## The Drude plasma energy, density and volume per atom of crystals of two elements

This table collects calculated Drude plasma energy, density and volume per atom for 7 crystals of two elements. The calculations were carried out in VASP with PW91. The mean atomic mass is fixed by the formula, so it is not one of the calculated results.

```
crystal           mean atomic mass (u)  Drude plasma energy (eV)  density (g/cm³)  volume per atom (Å³)
LiAl (Fd-3m)                        17                     2.923             1.75                  16.1
TiN (rock salt)                     31                     7.620             5.35                   9.6
AlCo (CsCl type)                    43                     3.992             6.16                  11.6
TiFe (CsCl type)                    52                     3.697             6.71                  12.8
GaRu (CsCl type)                    85                     7.317            10.17                  13.9
HfC (rock salt)                     95                     3.513            12.57                  12.6
TaC (rock salt)                     96                     8.110            14.21                  11.3
```

On the whole, crystals with a larger volume per atom have a lower Drude plasma energy, although the pattern is not perfect. GaRu goes against this. Its volume per atom is larger than that of HfC (13.9 Å³ against 12.6 Å³), yet its Drude plasma energy is higher (7.317 eV against 3.513 eV). Of the crystals in the table, TaC has the highest Drude plasma energy (8.110 eV) and LiAl has the lowest Drude plasma energy (2.923 eV).